**The density, band gap and formation energy of crystals that contain yttrium, as calculated**

Here are 9 crystals that contain yttrium with their density, band gap and formation energy, calculated with r2SCAN+rVV10 using VASP.

| crystal | density (g/cm³) | band gap (eV) | formation energy (eV/atom) |
|---|---|---|---|
| YPdSn (half-Heusler) | 7.276 | 0.000 | -0.944 |
| YScAg2S4 (Cmm2) | 4.888 | 1.245 | -1.533 |
| YAl2InN4 (P2/m) | 6.006 | 1.978 | -1.126 |
| LaYAl2O6 (P-3m1) | 5.009 | 4.115 | -3.519 |
| YCI (C2/m) | 5.133 | 0.000 | -1.231 |
| Y2Pt2BiSb (R3m) | 10.258 | 0.000 | -1.264 |
| YSc2InN4 (P2/m) | 5.808 | 1.185 | -1.634 |
| LaYAl2O6 (Imm2) | 5.995 | 4.631 | -3.738 |
| YScAl2N4 (Pmmm) | 4.606 | 1.200 | -1.497 |

In terms of formation energy, the range runs from -3.738 eV/atom for LaYAl2O6 (Imm2) up to -0.944 eV/atom for YPdSn. Where the band gap is larger, the formation energy tends to be lower. Compare YAl2InN4 with YSc2InN4. The band gap of YAl2InN4 is larger (1.978 eV against 1.185 eV), and still its formation energy of -1.126 eV/atom is higher than that of YSc2InN4, which is -1.634 eV/atom.

One caveat: calculations like these can't show that every crystal here can be made, and some exist only on paper.